# Bulk modulus, lattice parameter a, density and longitudinal speed of sound for a set of crystals of space group P31m that contain carbon

The following table gives calculated values for 6 crystals of space group P31m that contain carbon: the bulk modulus, lattice parameter a, density and longitudinal speed of sound, obtained with SevenNet-l3i5 in SevenNet 0.13.0.

| crystal | bulk modulus (GPa) | a (Å) | density (g/cm³) | longitudinal speed of sound (km/s) |
|---|---|---|---|---|
| Si5SnC6 | 198.21 | 5.48 | 4.1 | 9.350 |
| TaNb2Si9C12 | 192.10 | 5.46 | 4.7 | 8.186 |
| ZrTa2Si9C12 | 192.03 | 5.50 | 5.1 | 7.827 |
| Ta2NbSi9C12 | 191.91 | 5.46 | 5.2 | 7.779 |
| Zr2TaSi9C12 | 187.36 | 5.53 | 4.5 | 8.067 |
| Si6SnC5 | 114.17 | 5.64 | 3.7 | 7.451 |

The longitudinal speed of sound ranges from 7.451 km/s for Si6SnC5 to 9.350 km/s for Si5SnC6. On the whole, the bulk modulus and the longitudinal speed of sound rise together: where the bulk modulus is higher, the longitudinal speed of sound is mostly higher too. Not every pair follows the tendency. ZrTa2Si9C12 has the higher bulk modulus (192.03 GPa, compared with 187.36 GPa for Zr2TaSi9C12), yet its longitudinal speed of sound is lower (7.827 km/s, compared with 8.067 km/s).